The band gap and mean nearest-neighbour distance given here for 8 crystals that contain tantalum are calculated values, obtained with BLYP in SIESTA.

\begin{tabular}{lrrr}
\hline
crystal & structure & band gap (eV) & mean nearest-neighbour distance (Å) \\
\hline
Ta2O5 & Pbam & 2.8 & 1.88 \\
Ta2O5 & C2/c & 2.9 & 1.91 \\
Li3TaO4 & Pmn2\_1 & 5.2 & 1.93 \\
NaLiTa2O6 & R32 & 2.8 & 2.06 \\
Ta2Nb3VN6 & P3 & 0.0 & 2.10 \\
TaNb4VN6 & P-6 & 0.0 & 2.10 \\
Ta4NiPt & I422 & 0.0 & 2.67 \\
ScTaPd2Pb2 & R3m & 0.4 & 2.78 \\
\hline
\end{tabular}

A general tendency is observed for the band gap to fall as the mean nearest-neighbour distance rises. The tendency is not followed by Li3TaO4 and Ta2O5 (Pbam). Although the mean nearest-neighbour distance of Li3TaO4 is larger (1.93 Å against 1.88 Å), its band gap is larger than that of Ta2O5 (Pbam) (5.2 eV against 2.8 eV). ScTaPd2Pb2 and Ta2Nb3VN6 constitute a further case that runs counter to the tendency. The mean nearest-neighbour distance is larger for ScTaPd2Pb2, at 2.78 Å versus 2.10 Å, whereas the band gap is larger for ScTaPd2Pb2 (0.4 eV) than for Ta2Nb3VN6 (0.0 eV).

It cannot be concluded from these calculations that all of the crystals can be made. Some exist only on paper.